# Calculated change in volume per atom and distance to the site's neighbours for aluminium-doped crystals

The table lists the change in volume per atom and distance to the site's neighbours of 13 aluminium-doped crystals, all calculated with PBEsol in Quantum ESPRESSO 7.5.

```
crystal   crystal structure                      defect  change in volume (%)  mean distance to neighbours (Å)
ZnCdO2                  R3m  Al-doped, cell of 28 atoms                -2.795                            1.789
Na3In2Ag              Fd-3m  Al-doped, cell of 24 atoms                -1.373                            3.098
YSc5N6                P-3m1  Al-doped, cell of 36 atoms                -1.164                            2.182
CdHgS2                  R3m  Al-doped, cell of 28 atoms                -0.607                            2.294
CdS                wurtzite  Al-doped, cell of 36 atoms                -0.427                            2.300
Hg2TeSe                P3m1  Al-doped, cell of 36 atoms                -0.390                            2.514
HgCdSe2                P3m1  Al-doped, cell of 32 atoms                -0.306                            2.455
CsMnF3     cubic perovskite  Al-doped, cell of 30 atoms                -0.086                            1.843
MgZn5O6                C222  Al-doped, cell of 24 atoms                -0.016                            1.805
SiPbC2                 P3m1  Al-doped, cell of 48 atoms                 0.178                            2.074
Ti3IrSi4                 Pm  Al-doped, cell of 32 atoms                 0.596                            2.585
ZrCo2           cubic Laves  Al-doped, cell of 24 atoms                 1.477                            2.430
ZnTe            zinc blende  Al-doped, cell of 32 atoms                 1.505                            2.679
```

Al-doped Na3In2Ag shows the largest distance to the site's neighbours in the table (3.098 Å), Al-doped ZnCdO2 the smallest (1.789 Å). Whether the distance to the site's neighbours is high or low tells little about the change in volume per atom of these crystals. Al-doped ZnCdO2 and Al-doped MgZn5O6 are close in distance to the site's neighbours, at 1.789 Å and 1.805 Å, yet distinctly apart in change in volume per atom, at -2.795 % and -0.016 %.